## Table of band gaps for crystals of space group Amm2 that contain oxygen

This table gives calculated values of the band gaps for 12 crystals of space group Amm2 that contain oxygen. The calculations were carried out with r2SCAN in Quantum ESPRESSO 7.5. Before these calculations, the structures had been relaxed with PBEsol. The column for mean atomic mass comes from the chemical formula alone and not from the calculations.

| crystal | mean atomic mass (u) | band gap (eV) |
|---|---|---|
| IrWO5 | 65.15 | 0.0 |
| KLaHf2O6 | 63.10 | 3.9 |
| Sr2ZrHfO6 | 54.09 | 4.1 |
| CuAuO4 | 54.09 | 0.0 |
| RuWO5 | 52.13 | 0.0 |
| Ba2ZrTiO6 | 50.97 | 3.3 |
| Zn3CdO4 | 46.57 | 0.7 |
| Ba2SrTi3O9 | 43.32 | 2.6 |
| TaNb2VO10 | 41.26 | 2.2 |
| Sr2ScNbO6 | 40.91 | 1.9 |
| SrTiO3 | 36.70 | 2.5 |
| Mg2CrMoO8 | 27.05 | 3.0 |

In this table, the band gap and the mean atomic mass show no clear relation to each other.